The table below gives the outward shift of the neighbours, defect formation energy and maximum shift of a host atom of 9 palladium vacancies, calculated with PBE in the unnamed code.

| crystal | crystal structure | defect | mean outward shift of neighbours (Å) | defect formation energy (eV) | max. shift of a host atom (Å) |
|---|---|---|---|---|---|
| BaPd2As2 | P4/mmm | Pd vacancy, cell of 29 atoms | −0.02 | 0.8 | 0.056 |
| HfPdSi | Pnma | Pd vacancy, cell of 23 atoms | −0.03 | 2.7 | 0.096 |
| LaPd2Ge2 | I4/mmm | Pd vacancy, cell of 24 atoms | −0.10 | 1.4 | 0.103 |
| Hf2Pd | antifluorite | Pd vacancy, cell of 23 atoms | −0.11 | 2.6 | 0.105 |
| Ni3Pd2Pt3Si4 | Pm | Pd vacancy (12-fold site), cell of 23 atoms | −0.11 | 1.4 | 0.223 |
| NiPdSi2 | P2_1/m | Pd vacancy, cell of 31 atoms | −0.09 | 2.2 | 0.231 |
| Pd2Pt2Si3Ge | Pm | Pd vacancy (next to 2 Ge, 4 Pt and 4 Si), cell of 31 atoms | −0.10 | 1.4 | 0.267 |
| CsKPdBr4 | Pmmm | Pd vacancy, cell of 27 atoms | −0.07 | 2.6 | 0.337 |
| Ba2PdO3 | Immm | Pd vacancy, cell of 29 atoms | 0.28 | 1.2 | 0.345 |

At 0.345 Å, the maximum shift of a host atom of the Pd vacancy in Ba2PdO3 is the largest in the table. That of the Pd vacancy in BaPd2As2, at 0.056 Å, is the smallest. As far as this table shows, the maximum shift of a host atom gives no clear indication of the outward shift of the neighbours.

The defects are neutral, and their energies refer to atoms exchanged with the pure elements.